# Exercise: band gaps of crystals of space group R3m

Below are 10 crystals of space group R3m. Their band gaps were computed at the PW91 level with Quantum ESPRESSO. Before these calculations, all structures had been relaxed with PBEsol. The calculations do not produce the mean atomic mass. That value is fixed by the composition of each crystal. Keep in mind that PW91 tends to give band gaps below the measured values.

```
crystal   mean atomic mass (u)  band gap (eV)
Sn5Bi3                     153          0.000
SiGe6Sn3                    82          0.000
MgSnSeS                     64          0.475
SiC                         20          1.893
InBSbP                      70          0.480
MgGeSeS                     52          0.899
Ge2SnPb                    118          0.000
HfGe2Sn                    111          0.000
ZrHfCN                      74          0.000
MgPbSeS                     86          0.789
```

There is a general trend between the mean atomic mass and the band gap. It is not strict, but a higher mean atomic mass mostly means a smaller band gap. An example against the trend is MgPbSeS compared with MgSnSeS. With 86 u against 64 u, MgPbSeS has the higher mean atomic mass. Its band gap, however, is larger: 0.789 eV against 0.475 eV. A group series is MgGeSeS 0.899 eV, MgSnSeS 0.475 eV, MgPbSeS 0.789 eV. Here one element moves down its group. The band gap, however, follows no steady trend.